## The band gaps of selected crystals that contain gallium, as calculated

What follows is a table of band gaps for 10 crystals that contain gallium, computed with VASP 6.6.1 at the HSEsol level. Structural relaxation was done in a separate, earlier step with r2SCAN, and the values here were computed on the resulting structures. No calculation is needed for the mean atomic mass, which is obtained from the composition given by the formula.

```
crystal                mean atomic mass (u)  band gap (eV)
YV2GaO8 (I-4)                          32.4           3.30
InGaZnO4 (R3m)                         44.8           2.84
AlGa4P5 (R3m)                          46.1           2.16
GaN (rock salt)                        41.9           1.76
GaIn2N3 (P3m1)                         56.9           0.90
HfGaAu (half-Heusler)                 148.4           0.83
GaInS3 (P6_3/mmc)                      56.1           0.79
Al2Ga3InSb6 (P3m1)                     92.4           0.55
Ti3Ga (P6_3/mmc)                       53.3           0.00
Ga2SbP (P3m1)                          73.0           0.00
```

Across the table, crystals with a larger band gap tend to have a lower mean atomic mass, although the trend is not strict. One departure from this trend is HfGaAu: its band gap of 0.83 eV is larger than that of Ti3Ga (0.00 eV), yet its mean atomic mass, 148.4 u, is higher than the 53.3 u of Ti3Ga. The calculations say nothing about whether each of these crystals can be made, and a number of them exist only on paper.